Calculated elastic constant C44, formation energy, elastic constant C11 and Young's modulus of 8 crystals that contain scandium (PET-OMat-S, UPET).

```
crystal       structure  C44 (GPa)  formation energy (eV/atom)  C11 (GPa)  Young's modulus (GPa)
ScZnAsSe            R3m       8.52                      -0.777       65.6                   34.0
Sc2V2CoCu        P4/mmm      60.07                       0.000      142.3                  108.9
LaScCrGa6         F-43m       0.87                      -0.389      165.7                   39.4
ScNiSb     half-Heusler      66.66                      -0.883      198.5                  168.1
Sc4GaN5             R3m      35.20                      -1.401      223.3                  130.4
Sc3InN4          P4/mmm     130.51                      -1.384      376.9                  304.6
Sc2GaN3           P-3m1      72.55                      -1.303      380.1                  233.8
ScAlGaN3           I4mm     179.39                      -1.007      418.5                  346.9
```

As the formation energy rises, the elastic constant C11 mostly falls. Compared with Sc4GaN5, ScAlGaN3 has the higher formation energy (-1.007 eV/atom against -1.401 eV/atom), yet its elastic constant C11 of 418.5 GPa is higher than the 223.3 GPa of Sc4GaN5.

Of all entries, Sc2V2CoCu has the highest formation energy and Sc4GaN5 the lowest formation energy, at 0.000 eV/atom and -1.401 eV/atom. Sc4GaN5 and Sc3InN4 have nearly the same formation energy (-1.401 eV/atom and -1.384 eV/atom) but a clearly different elastic constant C11 (223.3 GPa and 376.9 GPa).